### Computed outward shift of the neighbours, gap between filled and empty levels and maximum shift of a host atom across point defects in crystals that contain zinc

The table lists the outward shift of the neighbours, gap between filled and empty levels and maximum shift of a host atom of 11 point defects in crystals that contain zinc. All values were calculated with r2SCAN in VASP 6.6.1.

| crystal | crystal structure | defect | mean outward shift of neighbours (Å) | gap between filled and empty levels (eV) | max. shift of a host atom (Å) |
|---|---|---|---|---|---|
| Zn6Te5S | P-4m2 | Zn vacancy (site 2 of 3), cell of 23 atoms | -0.13 | 0.00 | 0.1 |
| Zn2SeS | R3m | Se vacancy (site 1 of 2), cell of 31 atoms | -0.15 | 1.86 | 0.7 |
| Zn2CdTe3 | P3m1 | Zn-on-Cd antisite, cell of 24 atoms | -0.14 | 1.38 | 0.2 |
| ZnGeN2 | R3m | N vacancy (next to 3 Ge and 1 Zn), cell of 27 atoms | -0.03 | 0.00 | 0.1 |
| ZnGeP2 | I-42d | P-on-Ge antisite, cell of 32 atoms | -0.04 | 0.00 | 0.1 |
| MgZn2O3 | R3 | O vacancy (site 3 of 4), cell of 23 atoms | -0.20 | 2.03 | 0.3 |
| LiZnP | half-Heusler | Li vacancy, cell of 23 atoms | -0.01 | 0.00 | 0.1 |
| MgZnO2 | Pm | Zn vacancy (site 2 of 3), cell of 23 atoms | 0.21 | 0.10 | 0.2 |
| TiZn2O4 | P4_322 | Ti vacancy, cell of 27 atoms | 0.26 | 0.00 | 0.4 |
| Zn3Cd3Te5Se | P3m1 | Cd-on-Te antisite (site 5 of 5), cell of 36 atoms | -0.07 | 0.47 | 0.9 |
| TiZn | CsCl type | Zn-on-Ti antisite, cell of 32 atoms | -0.04 | 0.00 | 0.0 |

The maximum shift of a host atom is largest for the Cd-on-Te antisite in Zn3Cd3Te5Se and smallest for the Zn-on-Ti antisite in TiZn. The two values are 0.9 Å and 0.0 Å. A larger gap between filled and empty levels usually goes with a larger maximum shift of a host atom in this table. Compare the O vacancy in MgZn2O3 and the Cd-on-Te antisite in Zn3Cd3Te5Se. The O vacancy in MgZn2O3 has the larger gap between filled and empty levels, 2.03 eV against 0.47 eV. Its maximum shift of a host atom, 0.3 Å, is still smaller than the 0.9 Å of the Cd-on-Te antisite in Zn3Cd3Te5Se. The same break in the trend appears for the Zn-on-Cd antisite in Zn2CdTe3 and the Ti vacancy in TiZn2O4. The gap between filled and empty levels of the Zn-on-Cd antisite in Zn2CdTe3 (1.38 eV) is larger than that of the Ti vacancy in TiZn2O4 (0.00 eV). Even so, the maximum shift of a host atom of the Zn-on-Cd antisite in Zn2CdTe3 (0.2 Å) is smaller than that of the Ti vacancy in TiZn2O4 (0.4 Å).